**Survey of band gap, electron affinity, surface energy and mean nearest-neighbour distance in films that contain arsenic**

Here are 8 films that contain arsenic with their band gap, electron affinity, surface energy and mean nearest-neighbour distance. Every value was computed with PBEsol, and the runs were done in VASP.

| crystal | crystal structure | film | band gap (eV) | electron affinity (eV) | surface energy (J/m²) | mean nearest-neighbour distance (Å) |
|---|---|---|---|---|---|---|
| NaBeAs(11-20) | P6_3/mmc | 9.6 Å | 1.463 | 3.17 | 0.94 | 2.38 |
| AlGaAsN(11-20) | R3m | 5.3 Å | 0.507 | 4.34 | 0.54 | 2.02 |
| AlGa4As4P(100) | I-4m2 | 6.0 Å | 0.147 | 4.98 | 0.80 | 2.42 |
| Ga3SbAs2(100) | I-4m2 | 8.2 Å | 0.632 | 4.05 | 0.61 | 2.48 |
| Al3Ga2SbAs4(11-20) | R3m | 4.1 Å | 1.598 | 3.79 | 0.56 | 2.43 |
| Sr4As2O(100) | I4/mmm | 4.8 Å | 0.758 | 1.98 | 0.60 | 2.71 |
| AlBAs2(11-20) | R3m | 3.7 Å | 1.454 | 4.08 | 0.54 | 2.09 |
| Al4AsP3(010) | Cm | 5.9 Å | 0.296 | 5.23 | 0.99 | 2.36 |

Al3Ga2SbAs4(11-20) stands out with the largest band gap in the table (1.598 eV), and AlGa4As4P(100) has the smallest band gap (0.147 eV). As a rule, though not without exceptions, a crystal with a larger electron affinity in this table has a smaller band gap. Compare Al3Ga2SbAs4(11-20) with Sr4As2O(100): the electron affinity is larger for Al3Ga2SbAs4(11-20) (3.79 eV against 1.98 eV), while the band gap is larger (1.598 eV against 0.758 eV). Take Ga3SbAs2(100) and AlBAs2(11-20). Their electron affinity is almost the same, 4.05 eV and 4.08 eV, but the band gap comes out clearly different, 0.632 eV and 1.454 eV.